# Calculated effective electron mass and volume per atom of crystals that contain tellurium

For 18 crystals that contain tellurium, the table gives effective electron mass and volume per atom as calculated with PBEsol in the unnamed code.

| crystal | structure | electron mass (mₑ) | volume per atom (Å³) |
|---|---|---|---|
| In4Te5S | Cm | 0.1 | 33.911 |
| Mg2ZnCd3Te6 | P31m | 0.1 | 32.824 |
| MgZnHgTe3 | C222 | 0.1 | 31.794 |
| ZnCd4Te4Se | R3m | 0.1 | 31.638 |
| Mg2BeCd2Te5 | R3m | 0.1 | 31.360 |
| Mg4BeCdTe6 | Cm | 0.2 | 31.311 |
| LiIn2CuTe4 | I-4 | 0.1 | 30.811 |
| Zn2Cd4Te5S | P1 | 0.1 | 30.130 |
| GaIn3Te2S4 | Cm | 0.2 | 29.598 |
| ScCuTe2 | I-42d | 1.5 | 29.376 |
| Mg7ZnTe2Se6 | Amm2 | 0.2 | 27.245 |
| Zn6Te5Se | P-4m2 | 0.1 | 26.935 |
| Mg4Zn2Te3S3 | Cm | 0.2 | 26.101 |
| SrZnTeO | Cmcm | 0.3 | 23.868 |
| Ge2TeS | Cm | 0.2 | 22.789 |
| PdPtTeSeS2 | P1 | 0.6 | 21.660 |
| GaBiTeO6 | P312 | 0.5 | 12.869 |
| Zn3TeO6 | R3 | 0.2 | 10.743 |

At 33.911 Å³, the volume per atom of In4Te5S is the largest in the table. At 10.743 Å³, that of Zn3TeO6 is the smallest. As a rule, where the effective electron mass is larger, the volume per atom is smaller. Compare ScCuTe2 with Zn3TeO6: effective electron mass 1.5 mₑ against 0.2 mₑ, volume per atom 29.376 Å³ against 10.743 Å³. The effective electron mass of ScCuTe2 is larger, and still its volume per atom is larger. The mean volume per atom is 15.827 Å³ among the 3 crystals that contain oxygen and 29.166 Å³ among the rest.